Data on crystals that contain tin: densities of states near the Fermi level

The table below lists the densities of states near the Fermi level of 11 crystals that contain tin, calculated with PW91 in FLEUR. Geometries come from an earlier relaxation with PBE. Mean atomic masses were obtained from the formulas, not from the calculations.

| crystal | structure | mean atomic mass (u) | DOS within 0.2 eV of the Fermi level (states/eV per atom) |
|---|---|---|---|
| LuNi4Sn | F-43m | 88 | 0.886 |
| Sc2Ni2Sn | P4/mbm | 65 | 0.705 |
| Sr2RuSnO6 | Fm-3m | 49 | 0.440 |
| MgAu2SnSe4 | C2/m | 107 | 0.360 |
| CuAg5Sn2 | Pmm2 | 105 | 0.291 |
| Cu3Ag3Sn2 | Pm | 94 | 0.290 |
| Ag3Sn | Pmmn | 111 | 0.290 |
| Au5PdSn2 | Pmm2 | 166 | 0.288 |
| GeSn3 | P-4m2 | 107 | 0.099 |
| Ge3Sn | P3m1 | 84 | 0.088 |
| Mg2Sn | antifluorite | 56 | 0.082 |

Among these crystals, the highest density of states near the Fermi level belongs to LuNi4Sn, at 0.886 states/eV per atom, and the lowest to Mg2Sn, at 0.082 states/eV per atom. In this set of crystals, the mean atomic mass does not follow the density of states near the Fermi level in any clear way. Cu3Ag3Sn2 and Au5PdSn2 have nearly the same density of states near the Fermi level (0.290 states/eV per atom and 0.288 states/eV per atom) but clearly different values of mean atomic mass (94 u and 166 u).